The table lists the calculated maximum atomic spin moment and gap between filled and empty levels of 6 gallium vacancies. All values were obtained with LDA in CP2K. Structural relaxation was carried out with PBE before the calculations reported here.

```json
[
  {"crystal": "YGa9In2N12", "crystal structure": "P1", "defect": "Ga vacancy (site 4 of 9), cell of 23 atoms", "max. spin moment of an atom (μB)": 0.7, "gap between filled and empty levels (eV)": 0.25},
  {"crystal": "Al3Ga2InN6", "crystal structure": "Cm", "defect": "Ga vacancy (site 1 of 2), cell of 35 atoms", "max. spin moment of an atom (μB)": 0.7, "gap between filled and empty levels (eV)": 0.15},
  {"crystal": "AlGaO3", "crystal structure": "R3c", "defect": "Ga vacancy, cell of 39 atoms", "max. spin moment of an atom (μB)": 0.5, "gap between filled and empty levels (eV)": 0.00},
  {"crystal": "AlGa3O6", "crystal structure": "R3", "defect": "Ga vacancy (site 1 of 3), cell of 39 atoms", "max. spin moment of an atom (μB)": 0.5, "gap between filled and empty levels (eV)": 0.04},
  {"crystal": "GaAlP2", "crystal structure": "P3m1", "defect": "Ga vacancy, cell of 35 atoms", "max. spin moment of an atom (μB)": 0.4, "gap between filled and empty levels (eV)": 0.00},
  {"crystal": "GaS", "crystal structure": "–", "defect": "Ga vacancy, sheet, cell of 35 atoms", "max. spin moment of an atom (μB)": 0.3, "gap between filled and empty levels (eV)": 0.00}
]
```

In general, a larger gap between filled and empty levels is accompanied by a larger maximum atomic spin moment.